### Data on crystals that contain yttrium: band gap and bulk modulus

Calculations with r2SCAN in the unnamed code provided the band gap and bulk modulus for the 12 crystals that contain yttrium in the following table.

```json
[
  {"crystal": "Y2Sc3InN6", "structure": "C2/m", "band gap (eV)": 1.090, "bulk modulus (GPa)": 188.88},
  {"crystal": "Gd3YSc4O12", "structure": "Pm", "band gap (eV)": 4.508, "bulk modulus (GPa)": 177.52},
  {"crystal": "Y2AlGaO6", "structure": "R3", "band gap (eV)": 5.738, "bulk modulus (GPa)": 151.37},
  {"crystal": "YSc3O6", "structure": "Pmn2_1", "band gap (eV)": 3.082, "bulk modulus (GPa)": 139.48},
  {"crystal": "LaYNb2O8", "structure": "C2", "band gap (eV)": 4.176, "bulk modulus (GPa)": 131.94},
  {"crystal": "Y3Sc2InAs6", "structure": "P3m1", "band gap (eV)": 0.000, "bulk modulus (GPa)": 83.08},
  {"crystal": "YAs", "structure": "rock salt", "band gap (eV)": 0.000, "bulk modulus (GPa)": 81.71},
  {"crystal": "YTiSn", "structure": "P4/nmm", "band gap (eV)": 0.000, "bulk modulus (GPa)": 81.07},
  {"crystal": "YZn2", "structure": "cubic Laves", "band gap (eV)": 0.000, "bulk modulus (GPa)": 75.93},
  {"crystal": "Y4Se3", "structure": "R-3m", "band gap (eV)": 0.000, "bulk modulus (GPa)": 70.93},
  {"crystal": "Y4BiSb3", "structure": "Pm-3m", "band gap (eV)": 0.000, "bulk modulus (GPa)": 62.44},
  {"crystal": "ThY", "structure": "P4/mmm", "band gap (eV)": 0.000, "bulk modulus (GPa)": 46.24}
]
```

The bulk modulus ranges from 46.24 GPa for ThY to 188.88 GPa for Y2Sc3InN6. Where the bulk modulus is higher, the band gap is in most cases larger too. Compared with Y2AlGaO6, Y2Sc3InN6 has the higher bulk modulus (188.88 GPa against 151.37 GPa), but its band gap, 1.090 eV, is smaller than the 5.738 eV of Y2AlGaO6. Averaged over the 4 crystals that contain oxygen, the bulk modulus is 150.08 GPa, compared with 86.28 GPa for the rest.